Below are calculated values of the net spin moments per atom for 7 crystals of space group Cm. The method is HSE06, and the program is the unnamed code. All structures had first been relaxed with PBEsol. Unlike the other columns, the mean atomic mass comes from the formula alone.

```
crystal    mean atomic mass (u)  net moment per atom (μB)
MnCdTeSe                     93                     0.000
Mn2PCl                       44                     0.000
HfTiNbVO8                    42                     0.167
TiNb2VSe8                    76                     0.168
CuSiO3                       28                     0.200
Hf5Cr2WN8                    81                     0.349
Cr5Te3S5                     62                     1.099
```

HfTiNbVO8 and TiNb2VSe8 have nearly the same net spin moment per atom, 0.167 μB and 0.168 μB. Their mean atomic mass differs clearly, 42 u against 76 u. The mean atomic mass does not follow the net spin moment per atom in any clear way in this table.